Table of densities of states near the Fermi level for crystals of two elements

We calculated the densities of states near the Fermi level of 9 crystals of two elements. The method was WC, and the program was FLEUR MaX-R8.1. Before these calculations, all structures had been relaxed with r2SCAN. The mean atomic mass needs no calculation. The formula fixes it.

```json
[
  {"crystal": "RhPb", "structure": "P6/mmm", "mean atomic mass (u)": 155, "DOS within 0.2 eV of the Fermi level (states/eV per atom)": 0.368},
  {"crystal": "WMo", "structure": "Cmm2", "mean atomic mass (u)": 140, "DOS within 0.2 eV of the Fermi level (states/eV per atom)": 0.571},
  {"crystal": "HfS", "structure": "WC type", "mean atomic mass (u)": 105, "DOS within 0.2 eV of the Fermi level (states/eV per atom)": 0.071},
  {"crystal": "Cu6Pt", "structure": "R-3m", "mean atomic mass (u)": 82, "DOS within 0.2 eV of the Fermi level (states/eV per atom)": 0.333},
  {"crystal": "NiSe2", "structure": "Pnnm", "mean atomic mass (u)": 72, "DOS within 0.2 eV of the Fermi level (states/eV per atom)": 0.599},
  {"crystal": "ZnSe", "structure": "NiAs type", "mean atomic mass (u)": 72, "DOS within 0.2 eV of the Fermi level (states/eV per atom)": 0.169},
  {"crystal": "Ti5Ni3", "structure": "P4/mmm", "mean atomic mass (u)": 52, "DOS within 0.2 eV of the Fermi level (states/eV per atom)": 1.095},
  {"crystal": "Li3La", "structure": "P4/mmm", "mean atomic mass (u)": 40, "DOS within 0.2 eV of the Fermi level (states/eV per atom)": 1.638},
  {"crystal": "Sc2O", "structure": "I4_1/amd", "mean atomic mass (u)": 35, "DOS within 0.2 eV of the Fermi level (states/eV per atom)": 0.761}
]
```

As a rule, the mean atomic mass is lower where the density of states near the Fermi level is higher. The rule does not always hold. Compare WMo and ZnSe: density of states near the Fermi level 0.571 states/eV per atom and 0.169 states/eV per atom, mean atomic mass 140 u and 72 u. Here the crystal with the higher density of states near the Fermi level has the higher mean atomic mass, against the trend. The density of states near the Fermi level ranges from 0.071 states/eV per atom for HfS to 1.638 states/eV per atom for Li3La.